### Computed volumes per atom of selected crystals that contain germanium

For 19 crystals that contain germanium, the volumes per atom were computed with SevenNet-0, using SevenNet. The results are given in the table. The mean atomic mass in the table is not a result of the calculations. It follows directly from the formula.

| crystal | structure | volume per atom (Å³) | mean atomic mass (u) |
|---|---|---|---|
| Ge2SnS3 | P4/mmm | 22.063 | 60 |
| FeCu2GeS4 | I-42m | 18.748 | 48 |
| Ge3SnTe3Se | Cm | 28.644 | 100 |
| SiGe | Pm | 22.036 | 50 |
| Si3Ge5 | R3m | 22.169 | 56 |
| VMo3Si4Ge4 | Imm2 | 14.297 | 62 |
| CoGe | CsCl type | 12.388 | 66 |
| Zn2GeO4 | I-42d | 12.632 | 38 |
| Si11Ge | Pmm2 | 20.635 | 32 |
| ZnIn4GeN6 | Cm | 14.613 | 57 |
| SrAlGeH | P3m1 | 19.868 | 47 |
| Si10GeSn4C | Cm | 22.142 | 53 |
| LaCu2Ge2 | I4/mmm | 18.369 | 82 |
| Ni3PdSi2Ge2 | Pm | 13.663 | 60 |
| MgCo6Ge6 | P6/mmm | 13.192 | 63 |
| Cu2Ge | antifluorite | 15.157 | 67 |
| TiGeO4 | P6_3mc | 23.096 | 31 |
| ZrNbGe2O6 | P4/mmm | 13.924 | 43 |
| SiGe3 | P-4m2 | 22.684 | 61 |

For this set of crystals, the mean atomic mass does not follow the volume per atom in any obvious way. With volumes per atom of 23.096 Å³ and 22.684 Å³, TiGeO4 and SiGe3 are hardly different in this respect. Their mean atomic masses, 31 u and 61 u, are clearly apart. Of the crystals in the table, 3 contain tin. Their mean volume per atom is 24.283 Å³, while the others average 17.342 Å³. The volume per atom ranges from 12.388 Å³ for CoGe to 28.644 Å³ for Ge3SnTe3Se.

Calculations of this kind do not tell us whether all of these crystals can actually be made, and some of them exist only on paper.